**Volume per atom, bulk modulus and minimum optical phonon frequency of crystals of three elements**

The table below lists volume per atom, bulk modulus and minimum optical phonon frequency for 8 crystals of three elements, calculated with LDA in GPAW.

| crystal | volume per atom (Å³) | bulk modulus (GPa) | min. optical phonon at Γ (cm⁻¹) |
|---|---|---|---|
| Pb2SeS (P4/mmm) | 26.18 | 62 | 21 |
| KNbO2 (P6_3/mmc) | 11.94 | 169 | 76 |
| ZnHg4Te5 (Imm2) | 31.80 | 49 | 21 |
| ZrRhAs (half-Heusler) | 17.95 | 172 | 199 |
| Al4As3P (P-43m) | 21.78 | 79 | 96 |
| Ta2NbC3 (P-3m1) | 10.73 | 352 | 112 |
| HfAlPd2 (Heusler) | 15.64 | 186 | 81 |
| HfGeO4 (I-4m2) | 12.03 | 205 | 150 |

The largest volume per atom in the table belongs to ZnHg4Te5 at 31.80 Å³, the smallest to Ta2NbC3 at 10.73 Å³. The table shows a tendency for volume per atom to be smaller where bulk modulus is higher. An exception: HfAlPd2 has a bulk modulus of 186 GPa against 169 GPa for KNbO2, so the higher value, but a volume per atom of 15.64 Å³ against 11.94 Å³, which is larger.